**Results for sheets that contain oxygen: electron affinity, band gap, energy above the bulk and ionisation energy**

What follows is a table of 9 sheets that contain oxygen together with their electron affinity, band gap, energy above the bulk and ionisation energy, each value calculated with r2SCAN+rVV10 in VASP.

```
crystal	form	electron affinity (eV)	band gap (eV)	energy above the bulk (J/m²)	ionisation energy (eV)
B2O3	2 layers	1.7	5.805	0.337	7.5
SnPHO3	single layer	1.9	4.437	0.354	6.4
Tl2O	4 layers	3.9	0.979	0.372	4.9
PdN2O6	single layer	5.4	1.953	0.378	7.3
SnPbO2	single layer	1.9	2.980	0.400	4.9
ZnMoO4	2 layers	4.9	3.086	0.426	8.0
MgH2O2	4 layers	0.6	4.026	0.617	4.6
CdH2O2	4 layers	2.1	2.338	0.630	4.5
FeH2O2	3 layers	1.0	0.243	0.720	1.2
```

As a broad tendency, the crystals with a higher energy above the bulk are the ones with a lower ionisation energy, though not in every case. Not every pair fits the tendency. The energy above the bulk of ZnMoO4 (0.426 J/m²) is higher than that of SnPHO3 (0.354 J/m²), but the ionisation energy of ZnMoO4, 8.0 eV, is higher than the 6.4 eV found for SnPHO3. Looking at the ionisation energy column, ZnMoO4 stands at the top with 8.0 eV, whereas FeH2O2, at 1.2 eV, has the lowest ionisation energy of the table.